None of the numbers in this table were measured. They are the mean nearest-neighbour distance, density and band gap of 9 crystals of space group Cmcm that contain oxygen, computed with PBE in GPAW.

```
crystal,mean nearest-neighbour distance (Å),density (g/cm³),band gap (eV)
La3NbO7,2.168,6.2,2.95
MgSeO4,1.729,3.6,2.97
VFeO4,1.768,3.8,0.00
SrCaTi2O6,2.082,4.5,2.07
NaHO,1.425,2.0,2.87
SrLaFeO4,2.138,6.1,0.00
SrLaNiO4,2.099,6.3,0.00
CdSeO4,1.771,4.7,1.75
SrBiClO2,2.491,5.8,3.35
```

There is a general tendency in the table for a larger mean nearest-neighbour distance to go along with a higher density. Compare SrBiClO2 and SrLaNiO4: the mean nearest-neighbour distance is larger for SrBiClO2 (2.491 Å, against 2.099 Å), while the density is lower (5.8 g/cm³, against 6.3 g/cm³). If we separate the 3 crystals that contain lanthanum from the rest, the mean density comes to 6.2 g/cm³ for that group and 4.1 g/cm³ for the others.

With PBE, calculated band gaps usually come out smaller than those found in measurements.